Computed transverse speed of sound and formation energy for crystals that contain ruthenium

This table holds transverse speed of sound and formation energy for 15 crystals that contain ruthenium. The calculations used PBEsol as implemented in Quantum ESPRESSO.

```
crystal       structure  transverse speed of sound (km/s)  formation energy (eV/atom)
RuMoN2            P-3m1                               3.6                      -0.071
TiAl3Ru4          Im-3m                               3.6                      -0.691
IrRu              P-3m1                               3.2                      -0.023
Al3NiRu2          P-3m1                               4.0                      -0.694
TaRuAs     half-Heusler                               2.5                      -0.422
TiAlRu2         Heusler                               3.5                      -0.733
Al3Rh2Ru          P-3m1                               3.9                      -0.987
Al3CoNiRu          P4mm                               4.0                      -0.631
NbRuBi     half-Heusler                               2.2                      -0.046
TiNbRu2         Heusler                               2.8                      -0.461
RuGe          CsCl type                               2.8                      -0.300
AlCuRu     half-Heusler                               1.5                       0.253
LiAl2Ru         Heusler                               3.6                      -0.470
YRu2Si2          I4/mmm                               3.4                      -0.933
Li2AlRu           F-43m                               3.0                      -0.112
```

A higher formation energy tends to go with a lower transverse speed of sound. Compare RuMoN2 and TiNbRu2. RuMoN2 has a higher formation energy (-0.071 eV/atom, against -0.461 eV/atom for TiNbRu2), but a higher transverse speed of sound (3.6 km/s, against 2.8 km/s).